Density of states near the Fermi level and maximum atomic spin moment of point defects in crystals that contain vanadium

This entry gives density of states near the Fermi level and maximum atomic spin moment for 12 point defects in crystals that contain vanadium. The values come from r2SCAN calculations in VASP.

| crystal | crystal structure | defect | DOS within 0.4 eV of the Fermi level (states/eV per atom) | max. spin moment of an atom (μB) |
|---|---|---|---|---|
| HfTi2VO8 | Cmm2 | Bi-doped, cell of 24 atoms | 0.06 | 0.910 |
| VPbO3 | P4mm | 16.7% N | 0.08 | 0.943 |
| TiVO4 | P-42_1m | Ta-doped, cell of 24 atoms | 0.20 | 1.332 |
| TiV3O8 | Cmmm | P-doped, cell of 24 atoms | 0.20 | 1.364 |
| TaNbV2O8 | Cmm2 | O vacancy (site 1 of 4), cell of 23 atoms | 0.23 | 2.140 |
| NbVO4 | I4_1md | 25% W | 0.24 | 1.967 |
| Mg2VO4 | spinel | Sc-doped, cell of 28 atoms | 0.24 | 0.968 |
| VCrO3 | R3c | Cd-doped, cell of 40 atoms | 0.24 | 2.774 |
| ScVSi2S2 | P4mm | In-doped, cell of 24 atoms | 0.31 | 1.638 |
| VO2 | P4_2/mnm | Sn-doped, cell of 24 atoms | 0.38 | 1.367 |
| V2Al3As3 | R32 | 16.7% Mg | 0.42 | 1.937 |
| TaV2 | cubic Laves | Mn-doped, cell of 24 atoms | 1.17 | 3.285 |

- Mn-doped TaV2 has the highest density of states near the Fermi level in the table, 1.17 states/eV per atom. Bi-doped HfTi2VO8 has the lowest density of states near the Fermi level, 0.06 states/eV per atom.
- There is a tendency here. Crystals with a larger maximum atomic spin moment usually have a higher density of states near the Fermi level.
- Compare the O vacancy in TaNbV2O8 with Sn-doped VO2. The O vacancy in TaNbV2O8 has the larger maximum atomic spin moment (2.140 μB against 1.367 μB), but its density of states near the Fermi level is lower (0.23 states/eV per atom against 0.38 states/eV per atom).
- A further case runs against the trend. Cd-doped VCrO3 has a larger maximum atomic spin moment than V2Al3As3 with 16.7% Mg (2.774 μB and 1.937 μB). Even so, the density of states near the Fermi level of Cd-doped VCrO3 is lower than that of V2Al3As3 with 16.7% Mg (0.24 states/eV per atom and 0.42 states/eV per atom).